## Calculated ionisation energy, electron affinity, surface energy and band gap for films with (100) faces

Below are the ionisation energy, electron affinity, surface energy and band gap of 13 films with (100) faces. We calculated them with PBEsol, using Quantum ESPRESSO.

| crystal | crystal structure | film | ionisation energy (eV) | electron affinity (eV) | surface energy (J/m²) | band gap (eV) |
|---|---|---|---|---|---|---|
| Al4GaP5(100) | Imm2 | 5.8 Å | 5.6 | 5.2 | 1.04 | 0.333 |
| NaZnSb(100) | P4/nmm | 4.4 Å | 3.4 | 3.0 | 0.41 | 0.392 |
| Ga5SbAs2P2(100) | I-4m2 | 8.0 Å | 4.6 | 4.1 | 0.69 | 0.550 |
| Ba2PbAs2(100) | Cmc2_1 | 8.9 Å | 3.1 | 2.3 | 0.58 | 0.787 |
| In5Sb2As3(100) | I-4m2 | 4.4 Å | 4.7 | 3.8 | 0.42 | 0.911 |
| CsRbO2(100) | Imm2 | 8.4 Å | 2.0 | 1.0 | 0.37 | 0.985 |
| CuAgAs2S2(100) | Pmn2_1 | 5.7 Å | 5.0 | 4.0 | 0.37 | 1.009 |
| GaAlN2(100) | Pmn2_1 | 6.3 Å | 5.9 | 3.6 | 2.12 | 2.312 |
| PbHBrO(100) | Pnma | 3.6 Å | 6.0 | 3.4 | 0.30 | 2.599 |
| MgTaNbO6(100) | P-42_1m | 4.7 Å | 8.0 | 4.9 | 1.04 | 3.077 |
| Li2GeO3(100) | Cmc2_1 | 4.8 Å | 6.1 | 2.4 | 0.60 | 3.725 |
| HfO2(100) | I4_1/amd | 7.9 Å | 6.8 | 2.5 | 1.08 | 4.225 |
| ZrHfO4(100) | I-4m2 | 4.0 Å | 7.4 | 2.8 | 0.91 | 4.561 |

The ionisation energy ranges from 2.0 eV for CsRbO2(100) to 8.0 eV for MgTaNbO6(100). Here ionisation energy and band gap mostly rise together. A higher ionisation energy usually comes with a larger band gap. Compare Al4GaP5(100) and CsRbO2(100). Al4GaP5(100) has the higher ionisation energy, 5.6 eV against 2.0 eV. But its band gap, 0.333 eV, is smaller than the 0.985 eV of CsRbO2(100).